Table of density, volume per atom and net spin moment per atom for crystals of three elements

Here we list density, volume per atom and net spin moment per atom for 13 crystals of three elements. The calculations used PBE and were run in Quantum ESPRESSO.

| crystal | structure | density (g/cm³) | volume per atom (Å³) | net moment per atom (μB) |
|---|---|---|---|---|
| Cr2CoPb | Heusler | 9.51 | 16.16 | 2.003 |
| Mn4Zn3Au | P4/mmm | 8.76 | 14.52 | 1.740 |
| NiWO4 | P2/c | 7.79 | 10.89 | 0.333 |
| AlCoCu | P3m1 | 6.66 | 12.43 | 0.391 |
| VAlSb | P3_112 | 6.47 | 17.09 | 0.147 |
| FeCoSi2 | P2_1 | 6.45 | 11.01 | 0.251 |
| SrCo2As2 | I4/mmm | 6.40 | 18.43 | 0.211 |
| LaFeSe3 | R3m | 5.94 | 24.12 | 0.000 |
| VFeN2 | P-4m2 | 5.51 | 10.16 | 0.175 |
| CrWO6 | P4/mmm | 5.25 | 13.11 | 0.026 |
| NbCrO4 | I4_1md | 5.22 | 11.07 | 0.500 |
| Ti3TaO8 | C222 | 5.16 | 12.13 | 0.037 |
| Cs3CuF5 | P4/mbm | 4.33 | 23.77 | 0.111 |

Sorting by density roughly sorts by net spin moment per atom too. Crystals with a higher density mostly have a larger net spin moment per atom. One exception is VAlSb. It has a higher density than NbCrO4 (6.47 g/cm³ against 5.22 g/cm³), but its net spin moment per atom is smaller (0.147 μB against 0.500 μB). Cr2CoPb has the highest density in the table, 9.51 g/cm³. Cs3CuF5 has the lowest density, 4.33 g/cm³.